Calculated density and lattice parameter a for crystals of space group Pm-3m that contain nitrogen

The density and lattice parameter a of 14 crystals of space group Pm-3m that contain nitrogen were computed at the PET-OMat-S level with UPET. The table below collects the results.

```
crystal  density (g/cm³)  a (Å)
Ca3SbN              3.68   4.87
Sr3SbN              4.66   5.22
Ba3PN               4.68   5.45
Ba3AsN              5.04   5.49
Ba3SbN              5.29   5.56
Ba3BiN              5.99   5.61
LaY3N4              6.07   5.02
Y3InN4              6.29   4.87
La3YN4              6.56   5.22
HoY3N4              6.90   4.90
ZnCr3N              6.91   3.84
MnFe3N              7.33   3.77
In4CN3              8.01   4.74
InNi3N              8.76   3.87
```

- Of all entries, the lattice parameter a of Ba3BiN was largest (5.61 Å), and that of MnFe3N was smallest (3.77 Å).
- A higher density generally went together with a smaller lattice parameter a.
- Against this tendency, the lattice parameter a of Ba3BiN (5.61 Å) was larger than that of Ca3SbN (4.87 Å), even though its density was higher (5.99 g/cm³ against 3.68 g/cm³).
- The density of HoY3N4 (6.90 g/cm³) was close to that of ZnCr3N (6.91 g/cm³). Their lattice parameter a, however, was clearly different, at 4.90 Å and 3.84 Å.